The table below lists the band gaps of 13 crystals that contain bromine, calculated with LDA (VWN) in FLEUR MaX-R8.1. Structural relaxation had been done separately, with rev-vdW-DF2. The mean atomic mass column was taken from the formula, not from the calculations. It was taken into account that LDA (VWN) usually gives band gaps below the measured values.

```
crystal            band gap (eV)  mean atomic mass (u)
PbIBr (R3m)                2.224                 138.0
NiBr2 (CdI2 type)          0.208                  72.8
SnPbBr4 (R-3m)             1.980                 107.6
PbBr2 (P6_3mc)             2.314                 122.3
PbBr2 (R-3m)               2.328                 122.3
ScInPBr (P4mm)             0.000                  67.7
PdBr2 (R-3m)               0.000                  88.7
MnBr2 (C2/m)               1.335                  71.6
PtBrCl (Cc)                0.588                 103.5
FeBr2 (CdI2 type)          0.000                  71.9
MnZnBr4 (P2/m)             1.114                  73.3
NiSnBr6 (R3)               0.809                  82.1
SnBr2 (CdI2 type)          1.689                  92.8
```

The 4 crystals that contain lead had a mean band gap of 2.212 eV, the others one of 0.638 eV. A larger band gap mostly went together with a higher mean atomic mass. The trend did not hold for MnBr2 compared with PdBr2. Although MnBr2 had the larger band gap (1.335 eV versus 0.000 eV), its mean atomic mass (71.6 u) was lower than that of PdBr2 (88.7 u).